# Computed volume per atom, minimum optical phonon frequency, formation energy and maximum zone-centre phonon frequency without LO shift for crystals that contain cadmium

This table covers 12 crystals that contain cadmium. It shows the volume per atom, minimum optical phonon frequency, formation energy and maximum zone-centre phonon frequency without LO shift of each. The values were computed with PBEsol, using the unnamed code.

| crystal | volume per atom (Å³) | min. optical phonon at Γ (cm⁻¹) | formation energy (eV/atom) | max. phonon at Γ, no LO shift (cm⁻¹) |
|---|---|---|---|---|
| Cd2SbCl (R3m) | 32.3 | 16.8 | −0.2600 | 180 |
| CdPd5Se (P4/mmm) | 15.9 | 87.8 | −0.3011 | 220 |
| Cd2AsCl (R3m) | 28.8 | 27.7 | −0.3355 | 212 |
| BeCd3S4 (I-42m) | 21.5 | 61.2 | −0.7357 | 505 |
| ZnCdHg4Se6 (Cm) | 27.5 | 22.9 | −0.3367 | 198 |
| HgCdTe2 (P3m1) | 34.4 | 22.2 | −0.2569 | 143 |
| CaMg2ZnCd2Se6 (Cm) | 27.4 | 27.2 | −0.9677 | 296 |
| CdPb2Te2Se (I4/mmm) | 30.3 | −72.3 | −0.3421 | 160 |
| ZrCdCu2Te4 (Aem2) | 29.2 | 12.8 | −0.2192 | 227 |
| CdWN2 (P6_3/mmc) | 11.2 | 29.9 | −0.1849 | 656 |
| Cd2Ge2AsP3 (C2) | 22.8 | 53.9 | −0.0863 | 370 |
| Cd4HgTe4Se (Imm2) | 33.0 | 22.1 | −0.3525 | 182 |

In this table, the formation energy and the maximum zone-centre phonon frequency without LO shift show no clear relation. Of all crystals here, Cd2Ge2AsP3 has the highest formation energy. Its value is −0.0863 eV/atom. The lowest formation energy is that of CaMg2ZnCd2Se6, at −0.9677 eV/atom.

Negative entries in the phonon table are imaginary frequencies. Such a frequency shows that the crystal is not stable in the given structure.